### Table of volume per atom, maximum atomic spin moment and formation energy for crystals that contain fluorine

Calculations with PBE+U in VASP 6.6.1 give the volume per atom, maximum atomic spin moment and formation energy listed below for 10 crystals that contain fluorine.

| crystal | volume per atom (Å³) | max. spin moment of an atom (μB) | formation energy (eV/atom) |
|---|---|---|---|
| Ba2Ca2MnF10 (C2/m) | 16.4 | 4.67 | -3.90 |
| BaVF5 (Pmma) | 16.0 | 1.90 | -3.68 |
| NaMgCoF6 (C2) | 12.2 | 3.27 | -2.94 |
| NaMn3F7 (Imma) | 13.9 | 4.68 | -2.92 |
| KMn4F13 (I-4) | 13.0 | 3.87 | -2.71 |
| V2AgPdF11 (P-1) | 14.1 | 1.46 | -2.42 |
| Fe3PdF8 (P1) | 12.1 | 3.82 | -2.26 |
| Cd2Co2OF6 (I4_1/amd) | 13.1 | 2.79 | -2.23 |
| K2Fe2O3F2 (C2/m) | 18.1 | 4.18 | -2.18 |
| Rb2Co2O3F2 (Cm) | 19.0 | 2.90 | -1.93 |

Among these crystals, the volume per atom of Rb2Co2O3F2 is the largest, at 19.0 Å³. That of Fe3PdF8 is the smallest, at 12.1 Å³. There is no clear tendency linking the volume per atom to the formation energy here. For the 3 crystals that contain oxygen, the volume per atom averages 16.7 Å³. The other crystals average 14.0 Å³.